**Calculated surface energy and band gap of films that contain oxygen**

The following table holds calculated surface energy and band gap for 12 films that contain oxygen. Quantum ESPRESSO 7.5 was used with PBE for all of them.

| crystal | crystal structure | film | surface energy (J/m²) | band gap (eV) |
|---|---|---|---|---|
| CdO(001) | rock salt | 11.9 Å | 0.5 | 0.00 |
| LiLaVO4(100) | P4/nmm | 3.8 Å | 0.7 | 0.00 |
| TiCrO4(010) | Cmmm | 13.0 Å | 0.4 | 0.00 |
| TiWO4(100) | I-4m2 | 3.9 Å | 0.7 | 0.00 |
| MgCd3O4(010) | Cm | 7.1 Å | 0.8 | 1.10 |
| ScInCdO4(11-20) | R3m | 7.0 Å | 0.9 | 1.49 |
| TaNO(001) | C2/m | 12.9 Å | 1.1 | 1.69 |
| LiO(11-20) | P6_3/mmc | 7.9 Å | 0.8 | 1.91 |
| MgZnO2(11-20) | R3m | 4.9 Å | 1.1 | 2.04 |
| CsLiTeO4(100) | I-4 | 6.0 Å | 0.2 | 3.11 |
| ZrGeO4(010) | P2_1/m | 7.4 Å | 0.6 | 3.32 |
| Li2CO3(001) | C2/c | 11.5 Å | 0.2 | 4.96 |

Compare the band gap with the surface energy. No clear pattern appears.